Crystals that contain nitrogen: shear modulus, transverse speed of sound, elastic constant C44 and Poisson's ratio

The shear modulus, transverse speed of sound, elastic constant C44 and Poisson's ratio given here for 9 crystals that contain nitrogen come from PBEsol calculations in the unnamed code.

| crystal | shear modulus (GPa) | transverse speed of sound (km/s) | C44 (GPa) | Poisson's ratio |
|---|---|---|---|---|
| CrMo3C2N2 (P-6m2) | 251.5 | 5.43 | 255.69 | 0.22 |
| Zr3HfCN3 (Pm-3m) | 172.2 | 4.42 | 139.04 | 0.23 |
| Y3Sc2InN6 (P3m1) | 117.6 | 4.45 | 107.86 | 0.24 |
| Nb3Mo3C2N4 (P-3m1) | 208.7 | 4.94 | 237.36 | 0.24 |
| ZrV3N4 (Pm-3m) | 173.3 | 5.13 | 132.21 | 0.26 |
| Nb2N3 (P-3m1) | 164.0 | 4.72 | 143.62 | 0.28 |
| AlIn3N4 (P3m1) | 61.1 | 3.13 | 52.25 | 0.32 |
| AlRuN2 (P-4m2) | 71.8 | 3.46 | 88.41 | 0.36 |
| CuSeCN (P6_3mc) | 15.1 | 2.03 | 8.56 | 0.36 |

The shear modulus mostly falls as the Poisson's ratio rises, being lower in crystals whose Poisson's ratio is higher. Against this, Nb3Mo3C2N4 has a higher Poisson's ratio than Zr3HfCN3 (0.24 against 0.23) but a higher shear modulus (208.7 GPa against 172.2 GPa).